### A survey of crystals with the Heusler structure: computed elastic constant C12, Poisson's ratio and elastic constant C44

Gathered in the table are 9 crystals with the Heusler structure, together with their elastic constant C12, Poisson's ratio and elastic constant C44 as calculated with SIESTA using vdW-DF-C09.

| crystal | C12 (GPa) | Poisson's ratio | C44 (GPa) |
|---|---|---|---|
| Cs2HgTe | 19.2 | 0.306 | 18.9 |
| Cs2HgSe | 22.2 | 0.310 | 20.8 |
| Cs2HgS | 23.4 | 0.330 | 19.2 |
| LiMg2Ga | 33.6 | 0.255 | 40.1 |
| LiMg2Zn | 39.0 | 0.197 | 63.4 |
| LiMg2Ag | 40.5 | 0.255 | 48.1 |
| MgScAg2 | 74.3 | 0.322 | 52.8 |
| MgCdAg2 | 80.6 | 0.347 | 63.8 |
| MgAlAg2 | 82.0 | 0.320 | 68.6 |

In most of these crystals a higher elastic constant C44 is matched by a higher elastic constant C12, although this holds as a tendency rather than a rule. One departure from the trend concerns Cs2HgSe and Cs2HgS. Although the elastic constant C44 of Cs2HgSe is higher, at 20.8 GPa compared with 19.2 GPa, its elastic constant C12 is lower, 22.2 GPa against 23.4 GPa. With almost matching elastic constants C44 of 63.4 GPa and 63.8 GPa, LiMg2Zn and MgCdAg2 nonetheless differ distinctly in elastic constant C12 (39.0 GPa versus 80.6 GPa). No monotonic trend in the elastic constant C44 appears along Cs2HgS 19.2 GPa, Cs2HgSe 20.8 GPa, Cs2HgTe 18.9 GPa, a series in which only one element moves down its group.